**Crystals that contain tin: band gaps**

LDA calculations performed in Quantum ESPRESSO provide the band gaps of the 11 crystals that contain tin collected here. The calculations were performed on structures relaxed beforehand with r2SCAN. The mean atomic mass is included for reference. It is derived from the formula rather than from the calculations.

```
crystal,mean atomic mass (u),band gap (eV)
Li2MgSnSe2S2 (Pc),47.4,2.00
CuAu3Sn4 (P2/m),141.2,0.00
WSnO5 (Cc),54.6,1.63
Si3Ge3SnC (Cm),54.1,0.16
HfSnPb2O6 (P4/mmm),80.8,2.38
Si3Sn (P3m1),50.7,0.00
SnSiO4 (Pmmm),35.1,1.79
Si3GeSnC3 (Pm),39.0,0.00
ZnCuAgSnS4 (I-4),60.5,0.00
CuAu2Sn3 (P-6m2),135.6,0.00
Cs2SnBr6 (Fm-3m),96.0,1.22
```

Within this set, the mean atomic mass gives no useful indication of the band gap. A similar mean atomic mass does not imply a similar band gap: WSnO5 and Si3Ge3SnC agree closely in mean atomic mass (54.6 u and 54.1 u), yet their band gaps are 1.63 eV and 0.16 eV. Among the entries, 3 crystals contain oxygen. Their mean band gap is 1.93 eV, against 0.42 eV for the rest of the table.

Not all of these crystals are necessarily makeable, and calculations of this kind do not decide the matter. Some exist only on paper.